# Band gaps for a set of crystals that contain tellurium

Listed below are the calculated band gaps of 8 crystals that contain tellurium. The calculations were done with LDA in VASP 6.6.1. Before these calculations, the structures were relaxed with a different method, PBEsol. The mean atomic mass in the table is not a result of the calculations. It follows directly from the chemical formula.

<table>
<tr><th>crystal</th><th>mean atomic mass (u)</th><th>band gap (eV)</th></tr>
<tr><td>In2TeC (R3m)</td><td>92.31</td><td>0.000</td></tr>
<tr><td>GaInTe5 (I-4)</td><td>117.51</td><td>0.722</td></tr>
<tr><td>Sn2TeSe (R-3m)</td><td>111.00</td><td>0.000</td></tr>
<tr><td>GeSnTe2 (Cm)</td><td>111.63</td><td>0.188</td></tr>
<tr><td>MgZnHgTe3 (C222)</td><td>112.18</td><td>0.640</td></tr>
<tr><td>HgTe (P3_221)</td><td>164.09</td><td>0.322</td></tr>
<tr><td>MnFeTe2 (P-3m1)</td><td>91.50</td><td>0.000</td></tr>
<tr><td>Mg2CdWTe6 (Imm2)</td><td>111.05</td><td>0.000</td></tr>
</table>

GeSnTe2 and MgZnHgTe3 have nearly the same mean atomic mass (111.63 u and 112.18 u), but their band gap differs clearly: 0.188 eV for GeSnTe2 and 0.640 eV for MgZnHgTe3. In most cases, a higher mean atomic mass goes together with a larger band gap. The trend does not hold for HgTe and GaInTe5. Although HgTe has the higher mean atomic mass of the two (164.09 u against 117.51 u), its band gap is smaller than that of GaInTe5 (0.322 eV against 0.722 eV).